Computed mean nearest-neighbour distances of crystals of space group R-3

For 11 crystals of space group R-3, I calculated the mean nearest-neighbour distances with PET-OMat-S+D3(BJ), using UPET 0.3.1. The values are collected below. The mean atomic mass follows from the formula alone and was not calculated.

| crystal | mean nearest-neighbour distance (Å) | mean atomic mass (u) |
|---|---|---|
| BiSbI6 | 3.0394 | 136.5 |
| LaI3 | 3.1592 | 129.9 |
| GeSbTe3 | 2.6756 | 115.4 |
| AsI3 | 2.8222 | 113.9 |
| KBaI3 | 3.4216 | 111.4 |
| ZnPbO3 | 2.0804 | 64.1 |
| CdHgC2O6 | 1.5099 | 43.3 |
| YScB2S6 | 1.9787 | 34.8 |
| Ti3SiO8 | 1.8603 | 25.0 |
| MgSiO3 | 1.8180 | 20.1 |
| Li8SnO6 | 1.9044 | 18.0 |

The largest mean nearest-neighbour distance in the table belongs to KBaI3 (3.4216 Å), and the smallest to CdHgC2O6 (1.5099 Å). The mean nearest-neighbour distance and the mean atomic mass broadly rise together. Crystals with a larger mean nearest-neighbour distance mostly also have a higher mean atomic mass. An exception is Li8SnO6: its mean nearest-neighbour distance (1.9044 Å) is larger than that of CdHgC2O6 (1.5099 Å), yet its mean atomic mass (18.0 u) is lower than that of CdHgC2O6 (43.3 u). Likewise, KBaI3 has a larger mean nearest-neighbour distance than BiSbI6 (3.4216 Å compared with 3.0394 Å), while the mean atomic mass of KBaI3, 111.4 u, is lower than the 136.5 u found for BiSbI6.